Computed values of density and volume per atom, crystals of two elements

For 15 crystals of two elements, we calculated the density and volume per atom with PBE+D4, using the unnamed code. The results are collected in the following table. The column with the mean atomic mass needs no calculation, since the formula alone determines it.

```json
[
  {"crystal": "CdSe", "structure": "wurtzite", "density (g/cm³)": 5.6, "volume per atom (Å³)": 28.58, "mean atomic mass (u)": 95.69},
  {"crystal": "PbS", "structure": "rock salt", "density (g/cm³)": 7.6, "volume per atom (Å³)": 26.15, "mean atomic mass (u)": 119.63},
  {"crystal": "HgS", "structure": "zinc blende", "density (g/cm³)": 7.5, "volume per atom (Å³)": 25.88, "mean atomic mass (u)": 116.33},
  {"crystal": "CdS", "structure": "wurtzite", "density (g/cm³)": 4.8, "volume per atom (Å³)": 25.10, "mean atomic mass (u)": 72.23},
  {"crystal": "MgS", "structure": "zinc blende", "density (g/cm³)": 2.1, "volume per atom (Å³)": 22.39, "mean atomic mass (u)": 28.18},
  {"crystal": "GaP", "structure": "zinc blende", "density (g/cm³)": 4.2, "volume per atom (Å³)": 20.05, "mean atomic mass (u)": 50.35},
  {"crystal": "TaTe", "structure": "CsCl type", "density (g/cm³)": 13.1, "volume per atom (Å³)": 19.49, "mean atomic mass (u)": 154.27},
  {"crystal": "ZnS", "structure": "wurtzite", "density (g/cm³)": 4.2, "volume per atom (Å³)": 19.45, "mean atomic mass (u)": 48.72},
  {"crystal": "SiO2", "structure": "I4/mmm", "density (g/cm³)": 1.9, "volume per atom (Å³)": 17.79, "mean atomic mass (u)": 20.03},
  {"crystal": "Li2S", "structure": "antifluorite", "density (g/cm³)": 1.7, "volume per atom (Å³)": 14.97, "mean atomic mass (u)": 15.31},
  {"crystal": "TiSi2", "structure": "Cmcm", "density (g/cm³)": 4.2, "volume per atom (Å³)": 13.87, "mean atomic mass (u)": 34.68},
  {"crystal": "CoGe", "structure": "C2/m", "density (g/cm³)": 8.4, "volume per atom (Å³)": 12.95, "mean atomic mass (u)": 65.78},
  {"crystal": "AlNi", "structure": "CsCl type", "density (g/cm³)": 6.1, "volume per atom (Å³)": 11.70, "mean atomic mass (u)": 42.84},
  {"crystal": "TiO2", "structure": "I4_1/amd", "density (g/cm³)": 3.9, "volume per atom (Å³)": 11.45, "mean atomic mass (u)": 26.62},
  {"crystal": "MgO", "structure": "rock salt", "density (g/cm³)": 3.5, "volume per atom (Å³)": 9.44, "mean atomic mass (u)": 20.15}
]
```

In most cases, the crystal with the larger volume per atom also has the higher mean atomic mass. An exception: MgS has a volume per atom of 22.39 Å³ and CoGe one of 12.95 Å³, so the volume per atom of MgS is larger. Even so, the mean atomic mass of MgS (28.18 u) is lower than that of CoGe (65.78 u). Of all crystals here, MgO comes out with the smallest volume per atom, 9.44 Å³. At the other end is CdSe, with 28.58 Å³. TaTe has a volume per atom of 19.49 Å³ and ZnS one of 19.45 Å³, nearly the same. The mean atomic mass, however, comes out as 154.27 u for TaTe and 48.72 u for ZnS. The mean volume per atom is 12.89 Å³ for the 3 crystals that contain oxygen and 20.05 Å³ for all others.